# Table of density of states near the Fermi level and density for crystals of two elements

Using VASP, I obtained the density of states near the Fermi level and density of 16 crystals of two elements at the PBEsol level. These calculated values are listed in the table. Unlike the other columns, the mean atomic mass is not a result of the calculations but is fixed by the formula.

\begin{tabular}{lrrrr}
\hline
crystal & structure & mean atomic mass (u) & DOS within 0.2 eV of the Fermi level (states/eV per atom) & density (g/cm³) \\
\hline
Mg3Al & Cu3Au type & 25 & 0.4 & 2.010 \\
Mg3S2 & R32 & 27 & 0.4 & 2.210 \\
LiNi & CsCl type & 33 & 0.8 & 5.101 \\
Al4Rh & I4/m & 42 & 0.4 & 4.794 \\
AlNi & Pnma & 43 & 0.4 & 5.954 \\
ZnAl & CsCl type & 46 & 0.4 & 4.919 \\
Ni3P & P6\_322 & 52 & 0.4 & 7.208 \\
Ti9Nb & P-6m2 & 52 & 1.2 & 5.190 \\
VAs & NiAs type & 63 & 0.7 & 7.133 \\
NiBr3 & R-3c & 75 & 1.0 & 5.583 \\
InCu2 & I4/mmm & 81 & 0.2 & 9.204 \\
CoRh & Cmcm & 81 & 1.5 & 11.038 \\
InAg3 & Pmm2 & 110 & 0.3 & 10.222 \\
NbW & Amm2 & 138 & 0.6 & 13.964 \\
NbRe2 & CdI2 type & 155 & 0.8 & 16.695 \\
W3Mo & Pm-3n & 162 & 0.3 & 16.924 \\
\hline
\end{tabular}

I find the highest density for W3Mo (16.924 g/cm³) and the lowest density for Mg3Al (2.010 g/cm³). On the whole, the mean atomic mass rises with the density: where the density is higher, the mean atomic mass is mostly higher too. The trend breaks down for Ni3P relative to NiBr3. Its density is higher, at 7.208 g/cm³ against 5.583 g/cm³, but its mean atomic mass is lower, at 52 u against 75 u. NiBr3 has heavier atoms than Ni3P and is nevertheless less dense. This is because each atom of NiBr3 occupies 22.19 Å³, compared with 11.93 Å³ in Ni3P, which more than offsets the higher mass. Averaged over the 3 crystals that contain niobium, the density is 11.950 g/cm³. For the other crystals the mean is 7.100 g/cm³.